### Table of band gaps for crystals that contain nitrogen

The following table gathers 14 crystals that contain nitrogen, together with their band gaps as calculated at the r2SCANh level in VASP. The structures entering these calculations come from an earlier relaxation with r2SCAN. The mean atomic mass is included for comparison. It follows from the formula rather than from any calculation.

| crystal | mean atomic mass (u) | band gap (eV) |
|---|---|---|
| ScIn2N3 (Immm) | 52.77 | 1.855 |
| ScInN2 (P4/mmm) | 46.95 | 1.593 |
| YSc2InN4 (C2/m) | 43.71 | 1.978 |
| InAlN2 (P3m1) | 42.45 | 1.280 |
| GaN (P4_2/mnm) | 41.87 | 3.020 |
| GaN (wurtzite) | 41.87 | 3.036 |
| InBN2 (P3m1) | 38.41 | 1.859 |
| ScGa2N3 (Immm) | 37.74 | 2.846 |
| CuCNO (Cm) | 26.39 | 3.408 |
| ScAlN2 (P4/mmm) | 24.99 | 1.807 |
| ScAlN2 (P3m1) | 24.99 | 3.935 |
| Al3BP2N2 (P-4m2) | 22.71 | 1.232 |
| Al4PN3 (Pm) | 22.62 | 1.619 |
| B4PN3 (Pm) | 14.53 | 1.908 |

Of all the crystals here, ScAlN2 (P3m1) has the largest band gap (3.935 eV), while Al3BP2N2 has the smallest (1.232 eV). The band gap and the mean atomic mass do not appear to be related in any clear way for these crystals.